The maximum atomic spin moment, distance to the site's neighbours and gap between filled and empty levels of point defects in crystals that contain oxygen

For a first look at point defects in crystals that contain oxygen, the table shows the maximum atomic spin moment, distance to the site's neighbours and gap between filled and empty levels of 11 of them, as calculated with r2SCAN+D3(BJ) in VASP 6.6.1.

```
crystal	crystal structure	defect	max. spin moment of an atom (μB)	mean distance to neighbours (Å)	gap between filled and empty levels (eV)
CrO3	Ama2	12.5% Ta	0.6	1.87	1.554
ZrO2	CdI2 type	8.33% N	0.6	2.19	1.205
InBrO	Pmmn	12.5% S	0.5	2.58	1.051
NbCl3O	P-42_1m	12.5% N	0.6	1.91	0.699
AlClO	Pmmn	P-doped, cell of 24 atoms	0.3	2.38	0.664
PbO	P4/nmm	12.5% Ag	0.4	2.13	0.535
SiO2	I4/mcm	B-doped, cell of 24 atoms	0.2	1.50	0.345
NiO2	CdI2 type	Cu-doped, cell of 27 atoms	0.5	1.91	0.000
Mg2H2O3	P-3m1	P-doped, cell of 28 atoms	0.3	2.36	0.000
AlGaIn2O6	R3	Pb-doped, cell of 40 atoms	0.2	2.27	0.000
CaH2O2	P-3m1	P-doped, cell of 30 atoms	0.4	1.40	0.000
```

Knowing the distance to the site's neighbours of a crystal here does not tell you much about its maximum atomic spin moment. The largest distance to the site's neighbours belongs to InBrO with 12.5% S (2.58 Å), and the smallest to P-doped CaH2O2 (1.40 Å).